Here are 9 point defects in crystals that contain aluminium. For each one the table gives the distance to the site's neighbours and substitution energy. These are calculated values, from r2SCAN+D3(BJ) runs in the unnamed code.

```json
[
  {"crystal": "GaAlP2", "crystal structure": "P-4m2", "defect": "Ge-doped, cell of 32 atoms", "mean distance to neighbours (Å)": 2.365, "substitution energy (eV)": 2.42},
  {"crystal": "AlN", "crystal structure": "wurtzite", "defect": "Sb-doped, cell of 72 atoms", "mean distance to neighbours (Å)": 2.227, "substitution energy (eV)": 7.29},
  {"crystal": "Al3CuP2Se2", "crystal structure": "P-4m2", "defect": "Sn-doped, cell of 32 atoms", "mean distance to neighbours (Å)": 2.562, "substitution energy (eV)": 3.04},
  {"crystal": "AlGa3P4", "crystal structure": "P-4m2", "defect": "C-doped, cell of 32 atoms", "mean distance to neighbours (Å)": 2.021, "substitution energy (eV)": 3.01},
  {"crystal": "Al3B2AsP4", "crystal structure": "R3m", "defect": "Si-doped, cell of 40 atoms", "mean distance to neighbours (Å)": 2.231, "substitution energy (eV)": 0.97},
  {"crystal": "Al5As2P3", "crystal structure": "I-4m2", "defect": "Zn-doped, cell of 50 atoms", "mean distance to neighbours (Å)": 2.423, "substitution energy (eV)": 1.65},
  {"crystal": "Al3Ga5Se4S4", "crystal structure": "P3m1", "defect": "Sb-doped, cell of 48 atoms", "mean distance to neighbours (Å)": 2.573, "substitution energy (eV)": 3.16},
  {"crystal": "AlIn3N4", "crystal structure": "Pm", "defect": "Ge-doped, cell of 32 atoms", "mean distance to neighbours (Å)": 1.919, "substitution energy (eV)": 3.05},
  {"crystal": "AlCuSe2", "crystal structure": "I-42d", "defect": "Br-doped, cell of 32 atoms", "mean distance to neighbours (Å)": 3.146, "substitution energy (eV)": 2.03}
]
```

The highest substitution energy belongs to Sb-doped AlN, with 7.29 eV. The lowest substitution energy belongs to Si-doped Al3B2AsP4, with 0.97 eV. Knowing the distance to the site's neighbours of a crystal here does not help to guess its substitution energy. For the 5 crystals that contain phosphorus, the substitution energy averages 2.22 eV. For all the others it averages 3.88 eV. The defects are neutral. Their energies are for atoms exchanged with the pure elements.